### Computed minimum optical phonon frequency, volume per atom, maximum zone-centre phonon frequency without LO shift and formation energy for selected crystals of space group R3m that contain phosphorus

For this exercise, the minimum optical phonon frequency, volume per atom, maximum zone-centre phonon frequency without LO shift and formation energy of 9 crystals of space group R3m that contain phosphorus were calculated with PET-MAD-S 1.6, using UPET 0.3.1, and collected in the table below.

| crystal | min. optical phonon at Γ (cm⁻¹) | volume per atom (Å³) | max. phonon at Γ, no LO shift (cm⁻¹) | formation energy (eV/atom) |
|---|---|---|---|---|
| Hg2PBr | 17 | 29.80 | 301 | -0.1808 |
| GeSb2P2I2 | -42 | 27.51 | 313 | 0.1019 |
| Ga4SbAs2P | 48 | 23.60 | 353 | -0.3726 |
| GaInP2 | 66 | 22.95 | 353 | -0.4097 |
| Li4CuAgP2 | 64 | 13.08 | 451 | -0.5194 |
| AlAsPN | -174 | 16.66 | 651 | 0.0534 |
| Al4AsP2N | 75 | 18.36 | 705 | -0.6396 |
| Al3In2P4N | 41 | 20.34 | 707 | -0.4698 |
| Hg2PH | -336 | 20.50 | 1183 | 0.4902 |

Crystals with a larger volume per atom mostly had a lower maximum zone-centre phonon frequency without LO shift, though the tendency was not strict. One exception was Hg2PH. Its volume per atom of 20.50 Å³ was larger than the 13.08 Å³ of Li4CuAgP2, but its maximum zone-centre phonon frequency without LO shift of 1183 cm⁻¹ was higher than the 451 cm⁻¹ of Li4CuAgP2. The comparison of Al3In2P4N and AlAsPN gave a further exception. For Al3In2P4N the volume per atom came out larger, at 20.34 Å³ against 16.66 Å³, and the maximum zone-centre phonon frequency without LO shift came out higher, at 707 cm⁻¹ against 651 cm⁻¹. Taking only the 3 crystals that contain aluminium, we obtained a mean volume per atom of 18.45 Å³, compared with 22.91 Å³ for all others. A negative number in the phonon table did not mean a frequency below zero. It stood for an imaginary frequency, which told us that this form of the structure was not stable.